Computed Young's modulus and elastic constant C44 across crystals that contain tellurium

In the following table, 13 crystals that contain tellurium are compared by their Young's modulus and elastic constant C44, each value calculated with PET-OMat-S in UPET.

```
crystal            Young's modulus (GPa)  C44 (GPa)
Hg6TeS5 (P3m1)                      40.1      13.24
Sc2Te2Se (P-6m2)                    45.2      13.94
Zn2CdTe3 (P6_3mc)                   46.7      16.00
WTeO6 (P4/mmm)                     317.4      76.54
ZnSnTe2 (R-3m)                      40.6      15.36
Mg3HgTe3S (P3m1)                    34.4      11.98
TiNiBi2Te6 (R3)                     33.4      11.52
W5Te8 (P-3m1)                       93.3      54.04
K3TeF (Pm-3m)                       32.2      11.92
Zn3HgTe3Se (R3m)                    48.1      16.66
ZrTe (NiAs type)                   150.9     100.18
Mg5HgTeSe5 (P3m1)                   38.0      12.41
Co5CuTe8 (F-43m)                    76.5      25.21
```

Where the elastic constant C44 is higher, the Young's modulus is mostly higher too. Compared with Sc2Te2Se, ZnSnTe2 has the higher elastic constant C44 (15.36 GPa against 13.94 GPa). Even so, its Young's modulus is lower: 40.6 GPa against 45.2 GPa. Among these crystals, the highest Young's modulus belongs to WTeO6 (317.4 GPa) and the lowest Young's modulus to K3TeF (32.2 GPa).